Worked example with crystals that contain indium and their minimum direct gap, density and mean nearest-neighbour distance

For this exercise we took 12 crystals that contain indium and calculated their minimum direct gap, density and mean nearest-neighbour distance with WC, using SIESTA 5.4.2. The results are in the table. The column with the mean atomic mass was taken from the formulas, not from the calculations.

| crystal | structure | minimum direct gap (eV) | mean atomic mass (u) | density (g/cm³) | mean nearest-neighbour distance (Å) |
|---|---|---|---|---|---|
| Na2InCl3 | P-3m1 | 2.953 | 44.52 | 2.96 | 2.878 |
| GaInP2 | P-4m2 | 0.897 | 61.62 | 4.43 | 2.435 |
| Al2Ga3InAs6 | P3m1 | 0.241 | 68.96 | 4.74 | 2.489 |
| ScGaInBN4 | P2/m | 1.579 | 37.04 | 4.78 | 1.708 |
| ScAl2InO6 | Cm | 3.019 | 30.97 | 4.80 | 1.927 |
| GaInAsP | R3m | 0.266 | 72.61 | 4.91 | 2.446 |
| Al2GaInO6 | Cm | 2.320 | 33.45 | 5.33 | 1.895 |
| InCuO2 | P6_3/mmc | 0.602 | 52.59 | 6.29 | 1.924 |
| GaInN2 | R3m | 0.188 | 53.14 | 6.43 | 2.008 |
| GaInN2 | P-4m2 | 0.314 | 53.14 | 6.48 | 2.029 |
| InTl2Cl3 | Cmmm | 1.373 | 104.99 | 6.57 | 3.248 |
| GaInN2 | R-3m | 0.466 | 53.14 | 7.84 | 2.206 |

As a rule, a larger mean nearest-neighbour distance went along with a higher mean atomic mass in this table. The rule was a tendency, and it had exceptions. The trend did not hold for every pair. Na2InCl3 had the larger mean nearest-neighbour distance (2.878 Å against 2.435 Å), yet its mean atomic mass (44.52 u) was lower than that of GaInP2 (61.62 u). The largest mean nearest-neighbour distance in the table belonged to InTl2Cl3, with 3.248 Å, and the smallest to ScGaInBN4, with 1.708 Å.